# Crystals of space group Cmm2 that contain phosphorus and their calculated lattice parameter a, lattice parameter b and band gap

r2SCAN calculations with VASP were performed for 9 crystals of space group Cmm2 that contain phosphorus, and the resulting lattice parameter a, lattice parameter b and band gap are given in the table.

```
crystal       a (Å)  b (Å)  band gap (eV)
Mg3Sb2As2P2   8.701   8.85          0.000
AlIn3P2N2     7.425   7.64          0.000
Nb2Cd3Sb2P2   8.268   8.97          0.000
Ga2In2SbP3    8.209   8.27          0.369
AlIn3Sb2P2    8.608   8.69          0.445
Al2Ga2Sb3P    8.457   8.47          0.476
AlIn3As2P2    8.315   8.35          1.123
AlGaIn2As2P2  8.132   8.18          1.138
Sc3Al3Ga2P8   7.916   7.92          1.153
```

Among the crystals listed, Mg3Sb2As2P2 exhibits the largest lattice parameter a, at 8.701 Å, while AlIn3P2N2 exhibits the smallest, at 7.425 Å. Crystals with a larger lattice parameter b tend to show a larger lattice parameter a as well.

An exception is provided by Nb2Cd3Sb2P2 and AlIn3Sb2P2: Nb2Cd3Sb2P2 has the larger lattice parameter b (8.97 Å against 8.69 Å), yet its lattice parameter a is smaller (8.268 Å against 8.608 Å). For the 5 crystals that contain antimony, the lattice parameter a averages 8.449 Å, against 7.947 Å for all other entries.